Below are electron affinity, ionisation energy and band gap for 15 films that contain oxygen. Every value is a calculated result. The calculations used optB86b-vdW and were run in VASP 6.6.1. The calculations start from structures that had already been relaxed with PBEsol.

| crystal | crystal structure | film | electron affinity (eV) | ionisation energy (eV) | band gap (eV) |
|---|---|---|---|---|---|
| ZrSiO4(101) | I4_1/a | 12.9 Å | 2.50 | 6.0 | 3.5 |
| NaAlO2(11-20) | R-3m | 5.7 Å | 2.24 | 5.8 | 3.5 |
| MgO(001) | – | 10 Å, Mg at the surface | 1.95 | 5.4 | 3.5 |
| NbInO4(001) | P2/c | 10.3 Å | 4.21 | 6.9 | 2.7 |
| YNbO4(100) | P2_1 | 15.3 Å | 4.41 | 7.0 | 2.5 |
| Ga2O3(100) | C2/m | 17.9 Å | 4.91 | 7.2 | 2.3 |
| MgZnO2(11-20) | P3m1 | 4.9 Å | 3.62 | 5.9 | 2.2 |
| SrO2(100) | – | 10 Å, O at the surface | 1.99 | 4.2 | 2.2 |
| TiO2(100) | P4_2/mnm | 6.9 Å | 5.83 | 8.0 | 2.1 |
| CuScO2(11-20) | P6_3/mmc | 8.0 Å | 2.29 | 4.4 | 2.1 |
| Ba2SO(11-20) | R-3m | 4.1 Å | 1.95 | 4.0 | 2.0 |
| TaAgO3(11-20) | R-3c | 11.0 Å | 3.91 | 5.8 | 1.9 |
| Mg3Ge2O5(001) | – | 10 Å, Ge at the surface | 3.37 | 5.2 | 1.8 |
| Sr2SO3(100) | – | 10 Å, S at the surface | 3.50 | 5.3 | 1.8 |
| AlIn2Cu3O6(100) | – | 14 Å, O at the surface | 5.68 | 5.9 | 0.2 |

The ionisation energy ranges from 4.0 eV for Ba2SO(11-20) to 8.0 eV for TiO2(100). As a rule, the electron affinity is larger in crystals whose ionisation energy is higher. ZrSiO4(101) and TaAgO3(11-20) are an example of an exception. Although the ionisation energy of ZrSiO4(101) is higher, at 6.0 eV against 5.8 eV, its electron affinity is smaller, at 2.50 eV against 3.91 eV.